Crystals that contain oxygen: minimum direct gap and effective hole mass

Calculations with SCAN in VASP gave the minimum direct gap and effective hole mass of 12 crystals that contain oxygen, which are listed here. All structures were relaxed with r2SCAN before these calculations.

```
crystal,structure,minimum direct gap (eV),hole mass (mₑ)
TiSiO4,P-3m1,3.69,1.2
ZrTi3O8,P2,3.20,2.2
LaZrNO2,I2_12_12_1,2.87,1.3
Ti2SnPb3O9,Cm,3.04,0.7
Ba3SrTa2O9,P6_3/mmc,4.38,2.6
MgHfAl2O6,R32,4.34,0.8
MgZn4O5,I-4m2,1.48,0.7
MgAl2SnO6,R32,2.22,0.7
ZrTiGe2O6,Amm2,2.78,0.8
BaZrO3,I4/m,3.82,2.3
ZrHfSi2O8,Amm2,3.75,1.5
LaHfNO2,I2_12_12_1,3.10,1.2
```

The effective hole mass and the minimum direct gap generally rise together across the table. ZrTi3O8 and MgHfAl2O6 run against this tendency: ZrTi3O8 has the larger effective hole mass (2.2 mₑ against 0.8 mₑ), yet its minimum direct gap is smaller (3.20 eV against 4.34 eV). The tendency also fails for ZrTiGe2O6 relative to Ti2SnPb3O9. With a larger effective hole mass of 0.8 mₑ compared with 0.7 mₑ, ZrTiGe2O6 nevertheless shows a smaller minimum direct gap, 2.78 eV against 3.04 eV.